We used GPAW 26.7.0 with PBEsol to calculate the volume per atom, formation energy and density of 13 crystals of space group R3m, and the table summarizes what came out. The mean atomic mass is not a result of the calculations but follows directly from the formula.

| crystal | volume per atom (Å³) | formation energy (eV/atom) | density (g/cm³) | mean atomic mass (u) |
|---|---|---|---|---|
| Ta2Co9Mo | 11.450 | -0.218 | 11.943 | 82.4 |
| Nb2Cd3Sb3P | 25.955 | 0.180 | 6.535 | 102.1 |
| ZnHgAsBr | 28.950 | -0.213 | 6.034 | 105.2 |
| YAsTeSe | 26.414 | -0.640 | 5.821 | 92.6 |
| TaCu3SeS3 | 20.640 | -0.595 | 5.498 | 68.3 |
| AlIn3Sb3As | 31.233 | -0.114 | 5.394 | 101.5 |
| AlIn3SbAs3 | 28.138 | -0.194 | 5.296 | 89.7 |
| CrCuS2 | 15.756 | -0.545 | 4.734 | 44.9 |
| Ti7VC4 | 12.734 | -0.666 | 4.717 | 36.2 |
| KNbSe3 | 26.463 | -0.776 | 4.630 | 73.8 |
| Al3Ga2SbAs4 | 24.160 | -0.297 | 4.411 | 64.2 |
| CuSiAsS | 18.868 | -0.295 | 4.370 | 49.7 |
| Cs4SnTeS3 | 39.993 | -0.957 | 4.033 | 97.1 |

At one end of the range sits Cs4SnTeS3, whose volume per atom is 39.993 Å³, and at the other end sits Ta2Co9Mo, with 11.450 Å³. As a rule, though not in every case, the crystals with a higher mean atomic mass are also those with a larger volume per atom.

Ta2Co9Mo and Al3Ga2SbAs4 run against this tendency. Although the mean atomic mass of Ta2Co9Mo is higher, 82.4 u as against 64.2 u, its volume per atom (11.450 Å³) is smaller than that of Al3Ga2SbAs4 (24.160 Å³). The mean volume per atom is 18.421 Å³ among the 3 crystals that contain copper and 25.549 Å³ among those that do not.